# Crystals that contain palladium: maximum atomic spin moments

For 10 crystals that contain palladium, the maximum atomic spin moments below were computed with PBEsol using VASP. No calculation is needed for the mean atomic mass: the formula gives it.

```
crystal        structure  max. spin moment of an atom (μB)  mean atomic mass (u)
Fe6CoNi2Pd2Pt         Cm                              2.78                  76.6
Fe2Co3Ni2Pd         Pmmm                              2.71                  64.0
MnNi6Pd5          P4/mmm                              3.27                  78.3
Co3Ni4Pd            P2/m                              1.72                  64.7
Fe2Ni5Pd          I4/mmm                              2.91                  63.9
SmCdPd             P-62m                              5.46                 123.1
Co6PdIr             Pmm2                              1.73                  81.5
Ni4Pd               R-3m                              0.68                  68.2
Fe6PdSn4            R-3m                              2.09                  83.3
MnFePdSi           F-43m                              3.18                  61.3
```

At the extremes of maximum atomic spin moment stand SmCdPd with 5.46 μB and Ni4Pd with 0.68 μB. Here maximum atomic spin moment and mean atomic mass vary without a clear connection.